**Table of ionisation energy and minimum direct gap for films that contain sodium**

The table lists ionisation energy and minimum direct gap for 8 films that contain sodium, calculated with LDA in SIESTA.

| crystal | crystal structure | film | ionisation energy (eV) | minimum direct gap (eV) |
|---|---|---|---|---|
| NaH(110) | rock salt | 6.8 Å | 4.17 | 3.632 |
| NaCl(001) | rock salt | 8.4 Å | 6.63 | 5.295 |
| Na3P(0001) | P6_3/mmc | 17.5 Å | 2.44 | 0.616 |
| Na2AgCl3(001) | – | 8 Å, Na at the surface | 4.51 | 3.692 |
| Na2Te(311) | antifluorite | 8.7 Å | 3.87 | 1.456 |
| Na3Bi(0001) | P6_3/mmc | 9.6 Å | 2.64 | 0.229 |
| Na3Li2Cl5(001) | – | 14 Å, Li at the surface | 7.13 | 5.085 |
| NaTlF2(11-20) | R-3m | 3.5 Å | 6.08 | 4.178 |

Of all entries, NaCl(001) reaches the largest minimum direct gap, 5.295 eV, while Na3Bi(0001) has the smallest minimum direct gap, 0.229 eV. In this table, a higher ionisation energy usually comes with a larger minimum direct gap. Not every pair fits. Although the ionisation energy of Na3Bi(0001) is higher than that of Na3P(0001) (2.64 eV, 2.44 eV), its minimum direct gap, 0.229 eV, is smaller than the 0.616 eV of Na3P(0001). Crystals that contain chlorine (3 in the table) average 4.691 eV in minimum direct gap, while the others average 2.022 eV.